**Volume per atom and density for a set of crystals of two elements**

Listed below are 9 crystals of two elements. For each, the volume per atom and density were obtained by calculation with PBE in the unnamed plane-wave code.

```
crystal    structure  volume per atom (Å³)  density (g/cm³)
Mg3I2           R-3c                 37.78              2.9
GaF      zinc blende                 23.06              3.2
OsSb3     Cu3Au type                 22.47             10.3
Mg3Hf           Pmm2                 21.81              4.8
ZnW2     cubic Laves                 17.41             13.8
CdF3            Pmmn                 15.95              4.4
Zn7O            P3m1                 14.85              6.6
Zn3H           Fm-3m                 13.45              6.1
SiB           P4/mmm                 10.93              3.0
```

For the crystals in the table, the density does not follow the volume per atom in any evident way. The relation used here is density = mean atomic mass / volume per atom. A mass in u divided by a volume in Å³ yields g/cm³ after multiplication by 1.6605. The largest volume per atom in the table belongs to Mg3I2, with 37.78 Å³, and the smallest to SiB, with 10.93 Å³. With PBE, the calculated volumes tend to exceed the measured values slightly. The densities are correspondingly somewhat too low.